## Results for oxygen-doped crystals: density of states near the Fermi level and substitution energy

Here we look at 8 oxygen-doped crystals. For each one the table gives density of states near the Fermi level and substitution energy, calculated with PBE using VASP 6.6.1.

| crystal | crystal structure | defect | DOS within 0.4 eV of the Fermi level (states/eV per atom) | substitution energy (eV) |
|---|---|---|---|---|
| Li2F | CdI2 type | O-doped, cell of 27 atoms | 0.122 | 0.0 |
| Mo3B | Cmcm | O-doped, cell of 24 atoms | 0.674 | −0.3 |
| NbN | NiAs type | O-doped, cell of 36 atoms | 0.189 | −0.8 |
| Hf2S | P6_3/mmc | O-doped, cell of 24 atoms | 0.419 | −1.0 |
| ZrTiN2 | P4/mmm | O-doped, cell of 32 atoms | 0.425 | −1.6 |
| Ti3CN2 | P-3m1 | O-doped, cell of 24 atoms | 0.393 | −1.7 |
| Si3C | P-4m2 | O-doped, cell of 32 atoms | 0.097 | −3.3 |
| Ca2InN | Cmcm | O-doped, cell of 32 atoms | 0.242 | −4.3 |

For the density of states near the Fermi level, the two ends of the range are O-doped Mo3B and O-doped Si3C. O-doped Mo3B sits at the top with 0.674 states/eV per atom, and O-doped Si3C sits at the bottom with 0.097 states/eV per atom. Knowing the density of states near the Fermi level of a crystal here tells us little about its substitution energy. The two are not clearly related. The defects are neutral. Their energies are for atoms exchanged with the pure elements.